Calculated maximum atomic spin moment and formation energy of crystals of four elements

For 12 crystals of four elements, the maximum atomic spin moment and formation energy were calculated with PBE using VASP and are given below. The mean atomic mass is not a calculated result but follows directly from the formula.

\begin{tabular}{lrrrr}
\hline
crystal & structure & mean atomic mass (u) & max. spin moment of an atom (μB) & formation energy (eV/atom) \\
\hline
Fe2CuAuBi2 & P-4m2 & 132 & 2.54 & 0.307 \\
Fe2NiPdPt2 & P1 & 111 & 3.02 & -0.134 \\
Hf6Ni16GeSn6 & Fm-3m & 96 & 0.00 & -0.384 \\
YZr4Ni5Sn5 & R3m & 89 & 0.00 & -0.673 \\
Hf2Ti3GaNi3 & P6\_3/mcm & 83 & 0.00 & -0.233 \\
Hf2CoSi3Ge & Cmcm & 82 & 0.00 & -0.586 \\
CrAlCuSb & P2\_1 & 66 & 1.90 & 0.153 \\
Y2MnAl9Ir2 & Cmcm & 61 & 2.31 & -0.689 \\
Ca11Zn4Fe2As12 & C2/m & 59 & 2.76 & -0.866 \\
Ti2TaVO8 & P1 & 38 & 1.62 & -2.819 \\
Li2Mn3SbO8 & C2/m & 31 & 3.58 & -1.745 \\
Sc5Cr2B2C5 & Cmmm & 29 & 0.00 & -0.327 \\
\hline
\end{tabular}

No clear link between the formation energy and the maximum atomic spin moment is apparent in these data. A mean maximum atomic spin moment of 0.00 μB is found for the 3 crystals that contain hafnium, against 1.97 μB for the remaining ones.